For 11 crystals that contain magnesium, the density, formation energy and volume per atom were calculated with SevenNet-0+D3(BJ), using SevenNet, and are given below.

```
crystal,density (g/cm³),formation energy (eV/atom),volume per atom (Å³)
MgZnCl4 (P2/m),2.918,-1.646,21.95
MgSc2ZrO6 (P4/mmm),4.027,-2.623,12.43
MgO (zinc blende),2.789,-2.708,12.00
MgZnF4 (P-42_1m),3.978,-2.912,11.53
MgGa2O4 (Imma),5.239,-2.257,10.31
MgZnO2 (I4_1/amd),5.250,-2.141,9.62
Mg2SiO4 (spinel),3.531,-2.897,9.45
MgO (rock salt),3.607,-2.868,9.28
Mg4H2O5 (P-3m1),3.120,-2.387,8.67
MgH2O2 (P-3m1),2.377,-1.838,8.15
Mg2OsH6 (Fm-3m),5.641,-0.432,8.01
```

The formation energies did not follow the volumes per atom in any clear way. Of the crystals in the table, 3 contain hydrogen. Their formation energy averaged −1.552 eV/atom, whereas the others averaged −2.506 eV/atom.